# Crystals of space group I-42d compared by band gap, density and lattice parameter c

This entry covers 7 crystals of space group I-42d. Their band gap, density and lattice parameter c come from optB86b-vdW calculations run in VASP 6.6.1.

| crystal | band gap (eV) | density (g/cm³) | c (Å) |
|---|---|---|---|
| GeSnAs2 | 0.000 | 5.69 | 8.12 |
| GePbAs2 | 0.000 | 6.84 | 8.19 |
| AlAuTe2 | 0.208 | 6.59 | 12.28 |
| MgGeAs2 | 0.565 | 4.05 | 11.23 |
| AlAgTe2 | 1.080 | 5.28 | 12.14 |
| MgSiAs2 | 1.203 | 3.53 | 10.74 |
| SiS2 | 2.905 | 2.36 | 8.78 |

Crystals with a higher density mostly have a smaller band gap. It does not hold for AlAuTe2 and GeSnAs2. Here the crystal with the higher density, AlAuTe2 (6.59 g/cm³ against 5.69 g/cm³), is also the one whose band gap is larger (0.208 eV against 0.000 eV). The density ranges from 2.36 g/cm³ for SiS2 up to 6.84 g/cm³ for GePbAs2.